### Maximum atomic spin moment and band gap of crystals of two elements

The values of maximum atomic spin moment and band gap in this table are calculated, not measured. They come from HSE06 runs in VASP for 8 crystals of two elements. The geometries used here come from an earlier relaxation with PBE+D3(BJ). The mean atomic mass is given for reference. It follows from the formula alone.

| crystal | max. spin moment of an atom (μB) | mean atomic mass (u) | band gap (eV) |
|---|---|---|---|
| VSe2 (CdI2 type) | 1.49 | 69.63 | 0.00 |
| CrBr2 (C2/m) | 3.80 | 70.60 | 2.60 |
| VTe2 (CdI2 type) | 1.81 | 102.05 | 0.00 |
| CuCl2 (C2/m) | 0.62 | 44.82 | 2.29 |
| VCl2 (C2/m) | 2.62 | 40.61 | 4.13 |
| CrBr2 (CdI2 type) | 3.86 | 70.60 | 0.00 |
| CrI2 (P2_1) | 3.80 | 101.93 | 2.04 |
| VF4 (Cmmm) | 1.01 | 25.39 | 4.01 |

- A higher mean atomic mass usually goes with a smaller band gap here. This is a tendency, not a strict rule.
- Compare CrI2 with VSe2. The mean atomic mass of CrI2 is higher, at 101.93 u versus 69.63 u. Its band gap, at 2.04 eV versus 0.00 eV, is larger all the same.
- VTe2 and CrI2 are close in mean atomic mass: 102.05 u and 101.93 u. In band gap they are far apart: 0.00 eV and 2.04 eV.